The table below gives the maximum zone-centre phonon frequency without LO shift, Poisson's ratio and Young's modulus for 13 crystals of space group P-6m2 that contain carbon. All values were obtained from MACE-MPA-0 calculations carried out in MACE.

| crystal | max. phonon at Γ, no LO shift (cm⁻¹) | Poisson's ratio | Young's modulus (GPa) |
|---|---|---|---|
| HfTiWC | 480.77 | 0.36 | 156.9 |
| Ga2CO | 473.31 | 0.35 | 145.0 |
| VMnC2 | 509.50 | 0.35 | 259.9 |
| In2CO | 309.83 | 0.35 | 84.2 |
| TiNb4C2N3 | 581.02 | 0.35 | 306.1 |
| AlGaMo4C2 | 415.35 | 0.29 | 229.1 |
| AlGaW4C2 | 396.31 | 0.31 | 243.7 |
| TaNb4C2N3 | 572.67 | 0.34 | 330.3 |
| NbCrC2 | 524.69 | 0.34 | 299.6 |
| TaNb2CN2 | 488.57 | 0.34 | 310.5 |
| Ta3NbC4 | 541.02 | 0.38 | 218.3 |
| Nb2W3C2N3 | 469.13 | 0.34 | 303.8 |
| Nb4WC2N3 | 603.03 | 0.32 | 414.4 |

With a maximum zone-centre phonon frequency without LO shift of 603.03 cm⁻¹, Nb4WC2N3 stands at the upper end of the range, while In2CO, at 309.83 cm⁻¹, marks the lower end. In general, the maximum zone-centre phonon frequency without LO shift increases with the Young's modulus, so that a higher Young's modulus mostly goes along with a higher maximum zone-centre phonon frequency without LO shift. This trend is not without exceptions. Nb2W3C2N3 has a higher Young's modulus than Ta3NbC4 (303.8 GPa against 218.3 GPa), yet its maximum zone-centre phonon frequency without LO shift is lower (469.13 cm⁻¹ against 541.02 cm⁻¹). The mean maximum zone-centre phonon frequency without LO shift is 540.02 cm⁻¹ among the 7 crystals that contain niobium and 430.85 cm⁻¹ among the remaining ones.